The volume per atom, formation energy and effective electron mass of crystals of space group C2

The 9 crystals of space group C2 in the following table are characterised by their volume per atom, formation energy and effective electron mass, each value being the result of a calculation with r2SCAN in the unnamed code.

| crystal | volume per atom (Å³) | formation energy (eV/atom) | electron mass (mₑ) |
|---|---|---|---|
| Al2GaIn2Sb4As | 30.088 | -0.270 | 0.056 |
| Mg3ZnTe2Se2 | 28.716 | -1.102 | 0.187 |
| GeSn3S8 | 27.781 | -0.433 | 0.401 |
| Al2In2S5O | 17.941 | -1.135 | 0.184 |
| Ga3In2As2N3 | 16.933 | -0.259 | 0.043 |
| Ga3As2PO12 | 13.451 | -1.871 | 0.487 |
| Li2Nb2N3F3 | 11.685 | -2.033 | 1.548 |
| ZnSi2SnO7 | 11.293 | -2.432 | 0.397 |
| ZrHf2Ti4SnO16 | 10.651 | -3.269 | 2.151 |

A tendency can be seen between the two properties, in that a larger volume per atom usually comes with a higher formation energy. The tendency does not hold everywhere. Compared with Ga3In2As2N3, Mg3ZnTe2Se2 has the larger volume per atom (28.716 Å³ against 16.933 Å³) but a formation energy that is lower, -1.102 eV/atom against -0.259 eV/atom. The 4 crystals that contain oxygen have a mean formation energy of -2.177 eV/atom, whereas the others average -0.819 eV/atom.